Using SevenNet, the distance to the site's neighbours and change in volume per atom of 19 zinc-doped crystals were calculated with SevenNet-0. The results are set out in the table below.

```
crystal     crystal structure                      defect  mean distance to neighbours (Å)  change in volume (%)
CoPtSi4                P4/mmm  Zn-doped, cell of 24 atoms                           2.5631                 3.461
TaAlO4                   Cmmm  Zn-doped, cell of 24 atoms                           2.1185                 3.291
LiGaO2                 Pna2_1  Zn-doped, cell of 32 atoms                           2.0319                 2.390
Li3AlGa2O6               C2/m  Zn-doped, cell of 48 atoms                           2.1563                 1.978
SiC                    P6_3mc  Zn-doped, cell of 32 atoms                           2.0456                 1.818
Ni8Si3Ge                   Pm  Zn-doped, cell of 24 atoms                           2.6147                 1.678
Al2GaInO6                  R3  Zn-doped, cell of 40 atoms                           2.1446                 1.124
AlGaIn2N4                P2_1  Zn-doped, cell of 32 atoms                           2.0899                 1.032
MgO                 rock salt  Zn-doped, cell of 54 atoms                           2.1585                 0.230
Si                       Cmcm  Zn-doped, cell of 60 atoms                           2.4273                 0.166
AlGa2P3                  P3m1  Zn-doped, cell of 36 atoms                           2.3914                 0.108
Al2Cu            antifluorite  Zn-doped, cell of 24 atoms                           2.5297                -0.017
MnPt                   P4/mmm  Zn-doped, cell of 32 atoms                           2.7931                -0.294
ScGa2InO6                  R3  Zn-doped, cell of 40 atoms                           2.2655                -0.319
GaInSb2                 P-4m2  Zn-doped, cell of 32 atoms                           2.6896                -0.579
Mg2AlAgS4               I-42m  Zn-doped, cell of 40 atoms                           2.3873                -0.722
CaCd2P2                 P-3m1  Zn-doped, cell of 30 atoms                           2.8089                -1.198
AlAgSnTe4                 I-4  Zn-doped, cell of 35 atoms                           2.6910                -1.276
Cd2HgTe3                   Pm  Zn-doped, cell of 24 atoms                           2.7209                -1.730
```

Crystals with a larger distance to the site's neighbours mostly have a smaller change in volume per atom. The tendency has exceptions. One is Zn-doped CoPtSi4, which has a larger distance to the site's neighbours than Zn-doped AlGaIn2N4 (2.5631 Å against 2.0899 Å) but a change in volume per atom of 3.461 %, larger than the 1.032 % of Zn-doped AlGaIn2N4. No crystal in the table exceeds Zn-doped CoPtSi4 in change in volume per atom, which reaches 3.461 % there, and none falls below Zn-doped Cd2HgTe3, at -1.730 %.